Crystals of space group Pmm2 that contain oxygen: band gaps

This table contains calculated values of the band gaps for 9 crystals of space group Pmm2 that contain oxygen. The calculations were made with revTPSS in VASP. The crystal structures were relaxed with PBEsol before these calculations. The mean atomic mass column follows directly from the formula, not from the calculations. It cannot be concluded from these calculations that all of the crystals can be made. Several exist only on paper.

```
crystal    mean atomic mass (u)  band gap (eV)
V2O5                       26.0           0.00
ZrTiNb2O8                  37.7           0.00
GeSn3O8                    46.4           1.01
Ca2NbBiO6                  47.8           1.51
Sr2ZrSnO6                  48.1           2.89
Sr2NbBiO6                  57.3           1.36
SrCaHf2O6                  58.1           4.01
Ta2O5                      63.1           2.09
Ba2NbBiO6                  67.3           1.36
```

A tendency is seen for the band gap to be larger in crystals whose mean atomic mass is higher. An exception is Ba2NbBiO6: its mean atomic mass is higher than that of Sr2ZrSnO6 (67.3 u against 48.1 u), yet its band gap is smaller (1.36 eV against 2.89 eV).